## Films that contain potassium: ionisation energy and minimum direct gap

For 11 films that contain potassium the table gives ionisation energy and minimum direct gap. The numbers were calculated with PBE, run in GPAW.

```
crystal             crystal structure                     film  ionisation energy (eV)  minimum direct gap (eV)
K2SiPbTe4(010)                   C2/m                    8.4 Å                    4.48                      1.3
KTlI2(110)                     P4/mmm                   15.3 Å                    5.26                      2.6
K2Si2Pb2O7(10-10)                 P-3                    5.0 Å                    4.77                      3.3
Cs2KI3(001)                         –  11 Å, Cs at the surface                    4.98                      3.8
KNaTe(001)                       Pnma                   18.8 Å                    3.57                      1.8
K4ZnP2(11-20)                    R-3m                   11.3 Å                    2.71                      0.6
KYS2(11-20)                      R-3m                    6.1 Å                    4.27                      1.8
CsKPtBr3Cl3(11-20)                R3m                    3.7 Å                    6.50                      2.0
K2PtF6(10-10)                   P-3m1                   10.2 Å                    5.84                      2.5
K2Sn2SbAs(11-20)                 P3m1                    6.5 Å                    3.35                      0.6
K3Ag2F5(001)                        –  14 Å, Ag at the surface                    6.15                      2.6
```

As the ionisation energy goes up, the minimum direct gap mostly goes up with it. Compare CsKPtBr3Cl3(11-20) and K2Si2Pb2O7(10-10). The ionisation energy of CsKPtBr3Cl3(11-20) is higher (6.50 eV against 4.77 eV), but its minimum direct gap is smaller (2.0 eV against 3.3 eV). The highest ionisation energy belongs to CsKPtBr3Cl3(11-20), at 6.50 eV, and the lowest ionisation energy to K4ZnP2(11-20), at 2.71 eV.